The table below lists minimum direct gap, electron affinity, ionisation energy and surface energy for 8 films with (101) faces, all calculated at the PBEsol level with Quantum ESPRESSO.

```json
[
  {"crystal": "BaZn2As2(101)", "crystal structure": "I4/mmm", "film": "7.8 Å", "minimum direct gap (eV)": 0.667, "electron affinity (eV)": 3.9, "ionisation energy (eV)": 4.5, "surface energy (J/m²)": 0.63},
  {"crystal": "Ba3In2O6(101)", "crystal structure": "I4/mmm", "film": "12.3 Å", "minimum direct gap (eV)": 1.293, "electron affinity (eV)": 3.5, "ionisation energy (eV)": 4.6, "surface energy (J/m²)": 0.69},
  {"crystal": "Sr3Al2O6(101)", "crystal structure": "I4/mmm", "film": "3.7 Å", "minimum direct gap (eV)": 2.954, "electron affinity (eV)": 2.2, "ionisation energy (eV)": 4.9, "surface energy (J/m²)": 0.97},
  {"crystal": "Hf2N2O(101)", "crystal structure": "I4/mmm", "film": "3.7 Å", "minimum direct gap (eV)": 3.394, "electron affinity (eV)": 2.3, "ionisation energy (eV)": 5.3, "surface energy (J/m²)": 1.08},
  {"crystal": "Sc2BiBrO4(101)", "crystal structure": "P4/mmm", "film": "3.6 Å", "minimum direct gap (eV)": 3.037, "electron affinity (eV)": 3.4, "ionisation energy (eV)": 5.8, "surface energy (J/m²)": 0.55},
  {"crystal": "ZrGeO4(101)", "crystal structure": "I4_1/a", "film": "13.3 Å", "minimum direct gap (eV)": 3.469, "electron affinity (eV)": 2.7, "ionisation energy (eV)": 6.1, "surface energy (J/m²)": 1.61},
  {"crystal": "TiO2(101)", "crystal structure": "P4_2/mnm", "film": "9.9 Å", "minimum direct gap (eV)": 2.138, "electron affinity (eV)": 4.6, "ionisation energy (eV)": 6.8, "surface energy (J/m²)": 1.11},
  {"crystal": "BeO(101)", "crystal structure": "P4_2/mnm", "film": "11.6 Å", "minimum direct gap (eV)": 5.594, "electron affinity (eV)": 1.7, "ionisation energy (eV)": 7.2, "surface energy (J/m²)": 1.79}
]
```

Where the ionisation energy is higher, the surface energy is usually higher too. For Sc2BiBrO4(101) and Ba3In2O6(101), things go the other way: Sc2BiBrO4(101) leads in ionisation energy with 5.8 eV against 4.6 eV, but its surface energy is lower, at 0.55 J/m² compared with 0.69 J/m².